For 14 films with (110) faces, the density of states near the Fermi level and work function were calculated with PBEsol using Quantum ESPRESSO, and the results are collected in the table below.

```json
[
  {"crystal": "Nb2CoRh(110)", "crystal structure": "–", "film": "8 Å, Co at the surface", "DOS within 0.2 eV of the Fermi level (states/eV per atom)": 1.523, "work function (eV)": 4.221},
  {"crystal": "Fe2Ni(110)", "crystal structure": "I4/mmm", "film": "5.2 Å", "DOS within 0.2 eV of the Fermi level (states/eV per atom)": 1.069, "work function (eV)": 4.611},
  {"crystal": "NiH(110)", "crystal structure": "rock salt", "film": "3.9 Å", "DOS within 0.2 eV of the Fermi level (states/eV per atom)": 1.003, "work function (eV)": 4.510},
  {"crystal": "Mg5Rh3Ir2(110)", "crystal structure": "–", "film": "11 Å, Ir at the surface", "DOS within 0.2 eV of the Fermi level (states/eV per atom)": 0.956, "work function (eV)": 4.405},
  {"crystal": "LaAu(110)", "crystal structure": "CsCl type", "film": "21.0 Å", "DOS within 0.2 eV of the Fermi level (states/eV per atom)": 0.919, "work function (eV)": 2.879},
  {"crystal": "LaMg3(110)", "crystal structure": "Fm-3m", "film": "5.3 Å", "DOS within 0.2 eV of the Fermi level (states/eV per atom)": 0.843, "work function (eV)": 3.400},
  {"crystal": "Ni2Mo(110)", "crystal structure": "Immm", "film": "8.4 Å", "DOS within 0.2 eV of the Fermi level (states/eV per atom)": 0.773, "work function (eV)": 5.015},
  {"crystal": "MnFeNiPd(110)", "crystal structure": "P4mm", "film": "7.6 Å", "DOS within 0.2 eV of the Fermi level (states/eV per atom)": 0.752, "work function (eV)": 4.550},
  {"crystal": "CoSi(110)", "crystal structure": "CsCl type", "film": "9.7 Å", "DOS within 0.2 eV of the Fermi level (states/eV per atom)": 0.668, "work function (eV)": 4.917},
  {"crystal": "MnNiSb(110)", "crystal structure": "half-Heusler", "film": "4.1 Å", "DOS within 0.2 eV of the Fermi level (states/eV per atom)": 0.647, "work function (eV)": 4.458},
  {"crystal": "Ni4Au2SnSb(110)", "crystal structure": "–", "film": "9 Å, Sb at the surface", "DOS within 0.2 eV of the Fermi level (states/eV per atom)": 0.640, "work function (eV)": 4.787},
  {"crystal": "Au(110)", "crystal structure": "fcc", "film": "4.3 Å", "DOS within 0.2 eV of the Fermi level (states/eV per atom)": 0.385, "work function (eV)": 5.316},
  {"crystal": "NiPdSi2(110)", "crystal structure": "P4mm", "film": "6.8 Å", "DOS within 0.2 eV of the Fermi level (states/eV per atom)": 0.324, "work function (eV)": 4.868},
  {"crystal": "AlIr(110)", "crystal structure": "CsCl type", "film": "12.7 Å", "DOS within 0.2 eV of the Fermi level (states/eV per atom)": 0.281, "work function (eV)": 5.121}
]
```

Crystals with a larger work function tend to have a lower density of states near the Fermi level, although the trend is not perfect. Fe2Ni(110) and LaMg3(110) go against this tendency. The work function is larger for Fe2Ni(110) (4.611 eV) than for LaMg3(110) (3.400 eV), whereas the density of states near the Fermi level of Fe2Ni(110), 1.069 states/eV per atom, is higher than that of LaMg3(110), 0.843 states/eV per atom. The same is true of Ni2Mo(110) and MnNiSb(110). With a work function of 5.015 eV, Ni2Mo(110) sits above MnNiSb(110) at 4.458 eV, yet the density of states near the Fermi level of Ni2Mo(110) (0.773 states/eV per atom) is higher than that of MnNiSb(110) (0.647 states/eV per atom). The highest density of states near the Fermi level here is that of Nb2CoRh(110), 1.523 states/eV per atom, and the lowest is found for AlIr(110), 0.281 states/eV per atom.